# Survey of band gaps in crystals that contain barium

This table collects the band gaps of 8 crystals that contain barium. The values come from PBEsol calculations carried out in ABINIT. Prior to the calculations, each structure was relaxed using r2SCAN. The column of mean atomic mass derives from composition alone. Band gaps calculated with PBEsol are usually smaller than measured ones.

| crystal | structure | band gap (eV) | mean atomic mass (u) |
|---|---|---|---|
| Ba2Si | antifluorite | 0.000 | 101 |
| Ba3HfSn2O9 | P4/mmm | 1.469 | 65 |
| BaSnO3 | cubic perovskite | 0.698 | 61 |
| Ba2HfTiO6 | Fm-3m | 2.420 | 60 |
| BaO2 | I4/mmm | 2.055 | 56 |
| BaSrCl2F2 | Imma | 5.507 | 56 |
| BaSrZr2O6 | Cmcm | 3.347 | 50 |
| BaCaTi2O6 | P4/mmm | 1.821 | 37 |

Crystals with a larger band gap tend to have a lower mean atomic mass. Compare BaSrCl2F2 and BaCaTi2O6. The band gap is larger for BaSrCl2F2 (5.507 eV) than for BaCaTi2O6 (1.821 eV), while the mean atomic mass is higher for BaSrCl2F2 (56 u) than for BaCaTi2O6 (37 u). BaSrCl2F2 shows the largest band gap of the set, 5.507 eV, and Ba2Si the smallest, 0.000 eV.